# Comparing crystals of the NiAs type by Fermi velocity, density and lattice parameter c

Here the calculated Fermi velocity, density and lattice parameter c are shown for 9 crystals of the NiAs type. The values come from AM05 calculations carried out in VASP. Unlike the other columns, the mean atomic mass needs no calculation, since it is fixed by the formula alone.

| crystal | mean Fermi velocity (×10⁵ m/s) | density (g/cm³) | mean atomic mass (u) | c (Å) |
|---|---|---|---|---|
| TiSn | 2.455 | 6.5 | 83 | 6.91 |
| RhSn | 8.261 | 9.9 | 111 | 5.69 |
| HfN | 4.986 | 13.6 | 96 | 5.61 |
| ZnTe | 5.473 | 7.0 | 96 | 6.58 |
| ScTe | 3.450 | 5.8 | 86 | 6.95 |
| PtSb | 7.687 | 12.9 | 158 | 5.45 |
| PtSn | 9.863 | 13.1 | 157 | 5.43 |
| CdTe | 4.605 | 7.2 | 120 | 7.02 |
| RhBi | 6.499 | 12.6 | 156 | 5.62 |

The two ends of the lattice parameter c column are CdTe, whose value of 7.02 Å is the largest, and PtSn, whose value of 5.43 Å is the smallest. As a general tendency, the density and the lattice parameter c move in opposite directions: crystals whose density is higher usually have a smaller lattice parameter c. TiSn and CdTe are one counterexample. The density of CdTe (7.2 g/cm³) is higher than that of TiSn (6.5 g/cm³), but the lattice parameter c of CdTe (7.02 Å) is larger than that of TiSn (6.91 Å). The 3 crystals that contain tellurium have a mean lattice parameter c of 6.85 Å, against 5.79 Å for the rest.